Crystals that contain nitrogen and their density of states near the Fermi level and Debye temperature

The density of states near the Fermi level and Debye temperature in this table came from PBEsol calculations run in the unnamed plane-wave code, one for each of the 7 crystals that contain nitrogen.

| crystal | DOS within 0.2 eV of the Fermi level (states/eV per atom) | elastic Debye temperature (K) |
|---|---|---|
| TaMoN2 (Pmma) | 0.4 | 594.31 |
| AlGa3PN3 (P3m1) | 0.1 | 564.49 |
| ZrHf3N4 (Pmmm) | 0.3 | 541.11 |
| Hf3NbN4 (Pmmm) | 0.3 | 536.21 |
| Hf4CN2 (I-4m2) | 0.6 | 406.70 |
| HfRuN (P3m1) | 0.7 | 331.32 |
| La3ScN (Pm-3m) | 1.1 | 266.76 |

For Debye temperature, the range ran from 266.76 K for La3ScN up to 594.31 K for TaMoN2. There was a rough trend the other way round: a higher Debye temperature tended to come with a lower density of states near the Fermi level. One exception was TaMoN2 against ZrHf3N4. TaMoN2 had the higher Debye temperature (594.31 K against 541.11 K), yet its density of states near the Fermi level was higher, 0.4 states/eV per atom against 0.3 states/eV per atom.